Sheets that contain chlorine: energy above the bulk, mean nearest-neighbour distance and layer spacing

Listed are 7 sheets that contain chlorine with their energy above the bulk, mean nearest-neighbour distance and layer spacing, as calculated with MACE-MPA-0+D3(BJ) in MACE 0.3.16.

| crystal | form | energy above the bulk (J/m²) | mean nearest-neighbour distance (Å) | layer spacing (Å) |
|---|---|---|---|---|
| TiZnCl2O2 | 3 layers | 0.19 | 2.10 | 8.30 |
| CdCl2 | 2 layers | 0.21 | 2.67 | 5.83 |
| LiBiBr2Cl2 | 5 layers | 0.21 | 2.67 | 4.95 |
| ZnCd3Cl8 | 2 layers | 0.21 | 2.58 | 5.83 |
| NiICl | 2 layers | 0.31 | 2.53 | 6.30 |
| Bi2BrClO2 | 2 layers | 0.33 | 2.59 | 7.66 |
| Re3S4Cl | 2 layers | 0.55 | 2.38 | 7.87 |

Similar mean nearest-neighbour distance does not mean similar layer spacing: ZnCd3Cl8 and Bi2BrClO2 have 2.58 Å and 2.59 Å, but 5.83 Å and 7.66 Å. Crystals with a larger mean nearest-neighbour distance mostly have a smaller layer spacing. Against this tendency, Bi2BrClO2 has a larger mean nearest-neighbour distance than ZnCd3Cl8 (2.59 Å against 2.58 Å) and still a larger layer spacing (7.66 Å against 5.83 Å).